Results for crystals that contain cobalt: formation energy and bulk modulus

Below are 6 crystals that contain cobalt with their formation energy and bulk modulus. All values were calculated with PBEsol in VASP.

```
crystal   structure  formation energy (eV/atom)  bulk modulus (GPa)
NbCo      CsCl type                     −0.0358                 207
FeCoO2       P4/mmm                     −0.7530                 198
CoNiMo2        Pmmm                     −0.0143                 272
Co2IrSi3     P4/mmm                     −0.4818                 252
Co2Si3Ge      Pn-3m                     −0.4600                 183
CoNiRu2        Pmmm                      0.1573                 292
```

In most cases a higher formation energy goes with a higher bulk modulus, although there are exceptions. There are exceptions, such as NbCo compared with Co2IrSi3. The formation energy is higher for NbCo, at −0.0358 eV/atom rather than −0.4818 eV/atom, and yet the bulk modulus is lower, at 207 GPa rather than 252 GPa. Of all the crystals here, CoNiRu2 has the highest formation energy (0.1573 eV/atom) and FeCoO2 the lowest (−0.7530 eV/atom).